### Zirconium-doped crystals that contain selenium and their density of states near the Fermi level, change in volume per atom and distance to the site's neighbours

The table lists 6 zirconium-doped crystals that contain selenium. For each, it gives the density of states near the Fermi level, change in volume per atom and distance to the site's neighbours. All values were calculated with PBE+D3(BJ) in VASP.

| crystal | crystal structure | defect | DOS within 0.4 eV of the Fermi level (states/eV per atom) | change in volume (%) | mean distance to neighbours (Å) |
|---|---|---|---|---|---|
| Hf2Te2SeS | P3m1 | Zr-doped, cell of 36 atoms | 0.2 | 0.021 | 2.8699 |
| HfPtTeSe3 | P3m1 | Zr-doped, cell of 24 atoms | 0.2 | -0.240 | 2.7091 |
| PtSnSe4 | P-3m1 | Zr-doped, cell of 24 atoms | 0.3 | -0.200 | 2.6893 |
| TiSnSe4 | P-3m1 | Zr-doped, cell of 24 atoms | 0.2 | 1.988 | 2.6844 |
| HfTiSe4 | P-3m1 | Zr-doped, cell of 24 atoms | 0.2 | 2.267 | 2.6667 |
| NbWSeS3 | P3m1 | Zr-doped, cell of 24 atoms | 0.4 | 1.798 | 2.5736 |

There is an inverse trend here. Where the change in volume per atom is larger, the distance to the site's neighbours is mostly smaller. Zr-doped Hf2Te2SeS and Zr-doped HfPtTeSe3 break this trend. Zr-doped Hf2Te2SeS has the larger change in volume per atom of the two, 0.021 % against -0.240 %. Yet its distance to the site's neighbours is larger: 2.8699 Å against 2.7091 Å. Zr-doped HfTiSe4 has the largest change in volume per atom in the table, at 2.267 %. Zr-doped HfPtTeSe3 has the smallest, at -0.240 %.